# Crystals of space group Immm that contain nitrogen compared by lattice parameter a, transverse speed of sound and lattice parameter b

Here 11 crystals of space group Immm that contain nitrogen are set side by side by their lattice parameter a, transverse speed of sound and lattice parameter b. Every value was computed with PET-OMAD-S using UPET 0.3.1.

<table>
<tr><th>crystal</th><th>a (Å)</th><th>transverse speed of sound (km/s)</th><th>b (Å)</th></tr>
<tr><td>La3Si2N3O4</td><td>3.53</td><td>3.80</td><td>3.707</td></tr>
<tr><td>La3Mo2N3O4</td><td>3.97</td><td>2.75</td><td>3.989</td></tr>
<tr><td>Ti3CN2</td><td>2.99</td><td>5.87</td><td>4.224</td></tr>
<tr><td>Ti3C2N</td><td>3.01</td><td>5.74</td><td>4.258</td></tr>
<tr><td>Ti2Nb3CN4</td><td>3.04</td><td>4.49</td><td>4.309</td></tr>
<tr><td>ZrTi2N3</td><td>3.06</td><td>4.74</td><td>4.346</td></tr>
<tr><td>Sc2HfN3</td><td>3.16</td><td>4.79</td><td>4.463</td></tr>
<tr><td>Zr2HfN3</td><td>3.20</td><td>3.82</td><td>4.531</td></tr>
<tr><td>Sc3In2N5</td><td>3.22</td><td>4.29</td><td>4.554</td></tr>
<tr><td>Zr3Hf2C2N3</td><td>3.24</td><td>4.00</td><td>4.570</td></tr>
<tr><td>YIn2N3</td><td>3.34</td><td>3.45</td><td>4.797</td></tr>
</table>

The transverse speed of sound spans a range from 2.75 km/s for La3Mo2N3O4 up to 5.87 km/s for Ti3CN2. As a rule, crystals with a higher transverse speed of sound here have a smaller lattice parameter a, though the pattern is not without exceptions.

Not every crystal follows suit. Although Sc2HfN3 exceeds Ti2Nb3CN4 in transverse speed of sound, with 4.79 km/s against 4.49 km/s, its lattice parameter a of 3.16 Å is larger than that of Ti2Nb3CN4, which is 3.04 Å. Taken as a group, the 4 crystals that contain titanium reach an average transverse speed of sound of 5.21 km/s, whereas the rest average 3.84 km/s.